Listed below are 10 crystals that contain manganese with their net spin moment per atom, formation energy and volume per atom, as obtained from PBE+U calculations in VASP 6.6.1.

```
crystal              net moment per atom (μB)  formation energy (eV/atom)  volume per atom (Å³)
Cs2Mn3O4 (C2/c)                           0.0                       -1.77                 18.79
Mn2SO4 (Pnma)                             0.0                       -1.85                 14.47
BaMn2Sb2O7 (C2)                           0.7                       -2.06                 17.27
Sr2MnNiO5 (Ima2)                          0.6                       -2.25                 13.89
MnAl2Fe2O7 (Cc)                           0.0                       -2.44                 13.18
Ba5SrMn6O18 (P-6m2)                       0.0                       -2.49                 13.32
KYMnO4 (Pbcm)                             0.4                       -2.62                 13.29
Gd2MnCoO6 (P2_1/c)                        2.0                       -2.82                 11.57
Mg2Ta2Mn2O9 (P-3c1)                       0.0                       -2.98                 11.64
Sr3MnSi5O14 (P321)                        0.2                       -3.24                 13.06
```

Sorting the entries by formation energy does not bring the net spin moment per atom into any clear order.